### Computed mean nearest-neighbour distance and density of crystals of two elements

Calculations with r2SCAN in the unnamed code were carried out for 13 crystals of two elements. The table lists the resulting mean nearest-neighbour distance and density. Unlike the other columns, the mean atomic mass came directly from the composition.

| crystal | structure | mean nearest-neighbour distance (Å) | mean atomic mass (u) | density (g/cm³) |
|---|---|---|---|---|
| YB2 | I4/mmm | 1.89 | 37 | 3.9 |
| WO2 | Pa-3 | 2.03 | 72 | 11.7 |
| VP2 | C2/m | 2.37 | 38 | 4.6 |
| RhGe | P2_13 | 2.41 | 88 | 9.9 |
| SiSn | C2/c | 2.49 | 73 | 5.0 |
| TiGa3 | I4/mmm | 2.66 | 64 | 6.9 |
| NbAl5 | R-3c | 2.74 | 38 | 3.9 |
| Ag2Se | antifluorite | 2.77 | 98 | 7.5 |
| Al3Mo | Cu3Au type | 2.77 | 44 | 4.9 |
| PtSn | P6/mmm | 2.79 | 157 | 12.5 |
| In2Ag3 | R-3m | 2.84 | 111 | 9.3 |
| In3Au | P6_3/mmc | 2.85 | 135 | 8.4 |
| Cd3Pd | Cu3Au type | 2.97 | 111 | 9.9 |

The upper end of the mean nearest-neighbour distance range was 2.97 Å, for Cd3Pd. The lower end was 1.89 Å, for YB2. Crystals with a larger mean nearest-neighbour distance generally had a higher mean atomic mass as well. Al3Mo and RhGe went against this trend. Al3Mo had the larger mean nearest-neighbour distance of the two (2.77 Å against 2.41 Å), yet its mean atomic mass was lower: 44 u against 88 u. Another departure from the tendency was recorded for NbAl5 against WO2. Although NbAl5 had the larger mean nearest-neighbour distance of the two (2.74 Å versus 2.03 Å), its mean atomic mass was lower than that of WO2 (38 u versus 72 u). Similar mean nearest-neighbour distance did not mean similar mean atomic mass here: NbAl5 and Ag2Se had 2.74 Å and 2.77 Å, but 38 u and 98 u.